This table contains calculated densities of states near the Fermi level for 15 crystals that contain germanium. Method: PW91. Program: GPAW. The crystal structures were relaxed beforehand with PBEsol. Mean atomic mass: obtained from the formula, not computed.

```
crystal	DOS within 0.2 eV of the Fermi level (states/eV per atom)	mean atomic mass (u)
Si6GeC (Pm)	0.087	31.6
AgGeF6 (P-1)	0.625	36.8
Ti2Si3Ge (C2)	0.366	42.1
TiVGe2 (Cmmm)	0.688	61.0
CoGe (C2/m)	0.547	65.8
ZrPd3Si3Ge (Pm)	0.383	70.9
HfTiSi2Ge2 (C2)	0.340	71.3
GaGeSbSe4 (I-4m2)	0.318	82.9
NiPtSiGe (Pmc2_1)	0.254	88.6
InGeSbSe4 (I-4m2)	0.230	89.3
GeSn6C (Pm)	0.241	99.6
ZrPt3Si3Ge (Pm)	0.443	104.2
Ir6GeAs (R-3m)	0.804	162.6
GePb6C (Pm)	0.454	166.0
Au6GeSn (Pmm2)	0.279	171.6
```

The density of states near the Fermi level is highest for Ir6GeAs (0.804 states/eV per atom) and lowest for Si6GeC (0.087 states/eV per atom). In this set, the mean atomic mass shows no clear dependence on the density of states near the Fermi level. Splitting the table into the 3 crystals that contain carbon and the rest gives a mean density of states near the Fermi level of 0.261 states/eV per atom for the first group and 0.440 states/eV per atom for the second.